Crystals that contain selenium: c-axis product of resistivity and mean free path, volume per atom and Drude plasma energy

I ran 6 crystals that contain selenium through VASP 6.6.1 at the PBE+D3(BJ) level. The table gives their c-axis product of resistivity and mean free path, volume per atom and Drude plasma energy.

| crystal | c-axis product of resistivity and mean free path (×10⁻¹⁶ Ω m²) | volume per atom (Å³) | Drude plasma energy (eV) |
|---|---|---|---|
| WSnSe4 (P-6m2) | 268.425 | 22.3 | 1.983 |
| ZrNbSe4 (P-3m1) | 249.540 | 22.3 | 2.924 |
| NbWSe2S2 (P3m1) | 175.180 | 19.2 | 2.145 |
| ReSnSe4 (P-6m2) | 98.011 | 22.3 | 2.242 |
| VSe2 (R-3m) | 89.762 | 19.2 | 3.332 |
| PtSe2 (CdI2 type) | 31.555 | 19.8 | 2.932 |

- The highest Drude plasma energy in the table belongs to VSe2 (3.332 eV). The lowest belongs to WSnSe4 (1.983 eV).
- There is a rough inverse trend. A larger c-axis product of resistivity and mean free path mostly comes with a lower Drude plasma energy.
- It doesn't hold for every pair. ZrNbSe4 has a c-axis product of resistivity and mean free path of 249.540 ×10⁻¹⁶ Ω m² and NbWSe2S2 one of 175.180 ×10⁻¹⁶ Ω m². Still, the Drude plasma energy of ZrNbSe4 (2.924 eV) is higher than that of NbWSe2S2 (2.145 eV).